## Films with (110) faces, calculated mean nearest-neighbour distance and surface energy

For 11 films with (110) faces, the mean nearest-neighbour distance and surface energy were calculated with PET-MAD-S 1.6 in UPET. The values are given below.

```
crystal      crystal structure    film  mean nearest-neighbour distance (Å)  surface energy (J/m²)
KHg2(110)                 Imma   6.5 Å                               3.2063                   0.33
ZrTiN2(110)             P4/mmm   6.7 Å                               2.1484                   1.36
InN(110)           zinc blende   3.5 Å                               2.0423                   1.27
Cu(110)                    fcc   5.1 Å                               2.4537                   1.86
CdS(110)           zinc blende  14.5 Å                               2.5045                   0.46
PbSe(110)            rock salt  17.5 Å                               2.9016                   0.33
In(110)                    bcc  10.8 Å                               3.2047                   0.34
TiNbCN(110)             P4/mmm   4.3 Å                               2.1150                   1.60
AuPd(110)               P4/mmm  12.0 Å                               2.8032                   1.36
ScGa(110)            CsCl type   9.5 Å                               2.8884                   1.18
CdSe(110)          zinc blende  10.9 Å                               2.6123                   0.37
```

Where the surface energy is higher, the mean nearest-neighbour distance is mostly smaller. An exception is Cu(110): its surface energy is higher than that of InN(110) (1.86 J/m² against 1.27 J/m²), yet its mean nearest-neighbour distance is larger (2.4537 Å against 2.0423 Å). The 3 crystals that contain nitrogen have a mean surface energy of 1.41 J/m², the others one of 0.78 J/m².